We calculate net spin moment per atom and degree of spin polarisation near the Fermi level for 9 crystals of space group R-3m with optB88-vdW, running SIESTA, and list the results below. The structures come from an earlier relaxation with PBE, a different method from the one used here. Unlike the other columns, the mean atomic mass is read off the formula rather than computed.

| crystal | mean atomic mass (u) | net moment per atom (μB) | degree of spin polarisation (%) |
|---|---|---|---|
| Lu2Al3Fe | 81.1 | 0.32 | 23.3 |
| Y2Al3Fe | 52.4 | 0.34 | 25.9 |
| CoAg | 83.4 | 0.85 | 73.6 |
| CoCu | 61.2 | 0.78 | 65.6 |
| La2Al3Fe | 69.1 | 0.37 | 27.5 |
| FeAu4 | 168.7 | 0.60 | 53.5 |
| Sc2Al3Fe | 37.8 | 0.24 | 19.0 |
| Co2Cu3 | 61.7 | 0.61 | 62.0 |
| Co3Cu3Sn2 | 75.6 | 0.43 | 61.6 |

The table shows the degree of spin polarisation near the Fermi level mostly following the net spin moment per atom: larger net spin moment per atom, higher degree of spin polarisation near the Fermi level. Compare FeAu4 with Co3Cu3Sn2: the net spin moment per atom of FeAu4 is larger (0.60 μB against 0.43 μB), and still its degree of spin polarisation near the Fermi level is lower, at 53.5 % against 61.6 %.

Replacing one element by the next heavier member of its group raises the degree of spin polarisation near the Fermi level each time: Sc2Al3Fe 19.0 %, Y2Al3Fe 25.9 %, La2Al3Fe 27.5 %. The degree of spin polarisation near the Fermi level spans from 19.0 % for Sc2Al3Fe to 73.6 % for CoAg.